The data set covers 9 oxygen vacancies. For each of them it gives the defect formation energy, outward shift of the neighbours and gap between filled and empty levels, calculated with PBE using VASP.

```
crystal	crystal structure	defect	defect formation energy (eV)	mean outward shift of neighbours (Å)	gap between filled and empty levels (eV)
Ba2ScTaO6	Amm2	O vacancy (next to 1 Ta), cell of 29 atoms	6.03	0.07	0.0
ScGa3O6	P-3m1	O vacancy (next to 4 Ga), cell of 29 atoms	4.32	0.03	1.4
Ga4GeO8	C2/m	O vacancy (next to 2 Ga and 1 Ge), cell of 25 atoms	4.36	-0.02	0.8
HfSn3O8	P2/m	O vacancy (site 2 of 4), cell of 23 atoms	3.96	-0.03	0.9
AlGaIn2O6	P-6m2	O vacancy (next to 3 Ga), cell of 29 atoms	4.13	-0.10	1.5
Zr2HfTiO8	P-42m	O vacancy (4-fold site), cell of 23 atoms	5.55	-0.13	0.8
ZnCdW2O8	P2	O vacancy (site 2 of 4), cell of 23 atoms	4.04	-0.23	1.5
CaGa4O7	C2/c	O vacancy (site 1 of 4), cell of 23 atoms	3.82	-0.26	2.5
CaH2O2	–	O vacancy, sheet, cell of 34 atoms	4.05	-1.05	3.1
```

As a tendency, gap between filled and empty levels drops as outward shift of the neighbours grows. Entries with a larger outward shift of the neighbours generally show a smaller gap between filled and empty levels. Not every pair follows this. The O vacancy in ScGa3O6 has a larger outward shift of the neighbours than the O vacancy in Zr2HfTiO8, 0.03 Å against −0.13 Å, yet its gap between filled and empty levels is larger: 1.4 eV against 0.8 eV. The largest gap between filled and empty levels in the table belongs to the O vacancy in CaH2O2, at 3.1 eV, and the smallest to the O vacancy in Ba2ScTaO6, at 0.0 eV.